# Table of maximum atomic spin moment, gap between filled and empty levels and maximum shift of a host atom for fluorine vacancies

For 12 fluorine vacancies, maximum atomic spin moment, gap between filled and empty levels and maximum shift of a host atom were calculated with PBEsol using the unnamed plane-wave code and are tabulated below.

| crystal | crystal structure | defect | max. spin moment of an atom (μB) | gap between filled and empty levels (eV) | max. shift of a host atom (Å) |
|---|---|---|---|---|---|
| MnF2 | P4_2/mnm | F vacancy, cell of 23 atoms | 4.1 | 0.2 | 0.13 |
| MnNiF4 | Cmmm | F vacancy (next to 1 Mn and 2 Ni), cell of 23 atoms | 4.0 | 0.5 | 0.10 |
| CoF2 | P4_2/mnm | F vacancy, −1.6% biaxial strain in the (001) plane, cell of 23 atoms | 2.5 | 0.0 | 0.09 |
| NiF2 | P4_2/mnm | F vacancy, cell of 23 atoms | 1.6 | 0.0 | 0.06 |
| CuSnF6 | P-1 | F vacancy (site 3 of 3), cell of 31 atoms | 0.6 | 0.0 | 0.61 |
| BaCuF4 | Cmc2_1 | F vacancy (site 3 of 4), cell of 23 atoms | 0.6 | 0.1 | 0.74 |
| RbKAlAgF6 | F-43m | F vacancy, cell of 39 atoms | 0.2 | 0.3 | 0.98 |
| RbBF4 | Cmcm | F vacancy (site 2 of 2), cell of 35 atoms | 0.1 | 1.5 | 0.16 |
| RbAsF6 | R-3 | F vacancy, cell of 23 atoms | 0.1 | 0.8 | 0.24 |
| RbKAl2F8 | Cmmm | F vacancy (site 1 of 3), cell of 23 atoms | 0.1 | 0.8 | 0.11 |
| LaH2F | P6/mmm | F vacancy, cell of 31 atoms | 0.0 | 0.4 | 0.42 |
| LiF | rock salt | F vacancy, cell of 53 atoms | 0.0 | 1.5 | 0.04 |

These entries show no clear dependence of the maximum shift of a host atom on the gap between filled and empty levels. At 0.98 Å, the maximum shift of a host atom of the F vacancy in RbKAlAgF6 is the largest maximum shift of a host atom in the table. At 0.04 Å, that of the F vacancy in LiF is the smallest maximum shift of a host atom.